Calculations with MACE-MPA-0 in MACE 0.3.16 gave the densities of 14 crystals that contain sulfur. The table below shows the results. Unlike the other values, the mean atomic mass follows directly from the formula.

\begin{tabular}{lrrr}
\hline
crystal & structure & density (g/cm³) & mean atomic mass (u) \\
\hline
TaSnS2 & P6\_3/mmc & 7.006 & 90.9 \\
SnPb5S6 & C2/m & 6.933 & 112.3 \\
LaAgTeS & P2\_1/c & 6.557 & 101.6 \\
Cu2HgGeS4 & I-42m & 5.346 & 66.1 \\
ZrHfS3O & Immm & 5.196 & 63.6 \\
BaCd3S4 & Pm-3m & 5.103 & 75.4 \\
SnSeS & Cm & 4.908 & 76.6 \\
Ba2CdS3 & Pnma & 4.600 & 80.5 \\
Zn7Se3S4 & R3m & 4.499 & 58.8 \\
Cu2ZnSnS4 & I-42m & 4.469 & 54.9 \\
MgZn2HgS4 & P3m1 & 4.443 & 60.5 \\
CsGaSO & Pmm2 & 4.279 & 62.7 \\
SiSeS & I2\_12\_12\_1 & 3.030 & 46.4 \\
MgAl2S4 & spinel & 2.560 & 29.5 \\
\hline
\end{tabular}

The lowest density is found for MgAl2S4, with 2.560 g/cm³. The highest is found for TaSnS2, with 7.006 g/cm³. The table shows a tendency. The higher the mean atomic mass, the higher the density, in most cases. The tendency does not hold for Ba2CdS3 and Cu2HgGeS4. The mean atomic mass of Ba2CdS3 is higher: 80.5 u against 66.1 u. But its density is lower: 4.600 g/cm³ against 5.346 g/cm³. Although its atoms are heavier, Ba2CdS3 is less dense than Cu2HgGeS4. Its atoms take up more room, 29.075 Å³ per atom against 20.521 Å³. Since density is mean atomic mass over volume per atom, this explains the difference. The table holds 4 crystals that contain tin. The mean density is 5.829 g/cm³ for these and 4.561 g/cm³ for the rest.